## Table of band gap and elastic constant C33 for crystals of four elements

Table 1 lists the band gap and elastic constant C33 of 12 crystals of four elements. I calculated all values with LDA in the unnamed plane-wave code.

| crystal | structure | band gap (eV) | C33 (GPa) |
|---|---|---|---|
| Hg6TeSe3S2 | P3m1 | 0.0 | 90.6 |
| Ag2GePbO4 | P-3m1 | 0.0 | 321.4 |
| LaScAl2O6 | P4/mmm | 2.0 | 404.9 |
| SrCaSn2O6 | P4/mmm | 1.9 | 345.6 |
| Cs2TiI5Br | I4mm | 0.6 | 23.5 |
| LiFeSeS | P3m1 | 0.0 | 104.1 |
| LaYAl2O6 | P4/mmm | 3.1 | 404.8 |
| BaBiAsO6 | P312 | 1.8 | 114.7 |
| CaSn2PbO6 | P4/mmm | 1.9 | 335.2 |
| Zn6TeSe3S2 | P3m1 | 0.3 | 138.9 |
| CaTi2PbO6 | P4/mmm | 1.9 | 366.5 |
| LaNbGe2O8 | I-4m2 | 2.5 | 420.9 |

At 420.9 GPa, the elastic constant C33 of LaNbGe2O8 is the highest in the table. The lowest elastic constant C33, 23.5 GPa, belongs to Cs2TiI5Br. As a rule, though not without exception, a crystal with a larger band gap also has a higher elastic constant C33 here. I find a departure from this tendency in Cs2TiI5Br and Ag2GePbO4. The band gap is 0.6 eV for Cs2TiI5Br and 0.0 eV for Ag2GePbO4, so it is larger for Cs2TiI5Br, yet the elastic constant C33 of Cs2TiI5Br, 23.5 GPa, is lower than the 321.4 GPa of Ag2GePbO4. Calculations with LDA typically yield band gaps that fall short of experimental values.